Here we give the maximum zone-centre phonon frequency without LO shift and density for 20 crystals that contain tin. These are calculated values, obtained with rigid-ion Morse in LAMMPS 22 Jul 2025.

```
crystal            structure  max. phonon at Γ, no LO shift (cm⁻¹)  density (g/cm³)
Ba3Ti2SnO9             P-3m1                                757.47            6.458
SnO2                I4_1/amd                                772.51            6.307
CaSnO3      cubic perovskite                                779.99            5.308
SrZnSn2O6             P4/mmm                                791.50            6.135
BaCaSn2O6               Pmm2                                799.42            6.283
LiAlSn2O6                 R3                                811.02            5.779
Ba3SrSn2O8              Amm2                                818.23            6.393
ZnSnO3                    Cm                                827.96            6.476
ZrTiSn2O8                I-4                                831.89            6.232
Sr3Ti2SnO9             P-3m1                                835.50            5.497
BaSc2SnO6                R32                                847.11            5.546
SiGeSn2O8               C2/m                                929.45            6.206
TiSi2SnO8               Cmmm                                948.75            4.994
Si2GeSnO8                 Pm                                968.60            5.494
TiSi2SnO8               Immm                                987.90            4.987
SnSiO4                  Ima2                                998.84            2.320
ZrSi2SnO8               Immm                               1010.22            5.289
SiGeSn2O8                R3m                               1037.50            2.734
SnSiO4                 P-6m2                               1046.17            2.590
Si3SnO8                   P3                               1082.18            2.476
```

The density ranges from 2.320 g/cm³ for SnSiO4 (Ima2) to 6.476 g/cm³ for ZnSnO3. Crystals with a higher density tend to have a lower maximum zone-centre phonon frequency without LO shift, though not without exceptions. Compare ZrTiSn2O8 and CaSnO3. The density of ZrTiSn2O8 (6.232 g/cm³) is higher than that of CaSnO3 (5.308 g/cm³), but the maximum zone-centre phonon frequency without LO shift of ZrTiSn2O8 (831.89 cm⁻¹) is higher than that of CaSnO3 (779.99 cm⁻¹). With almost equal density, 5.308 g/cm³ for CaSnO3 and 5.289 g/cm³ for ZrSi2SnO8, the two crystals still differ clearly in maximum zone-centre phonon frequency without LO shift: 779.99 cm⁻¹ and 1010.22 cm⁻¹. These results say nothing about whether each crystal can be made, and some of them exist only on paper.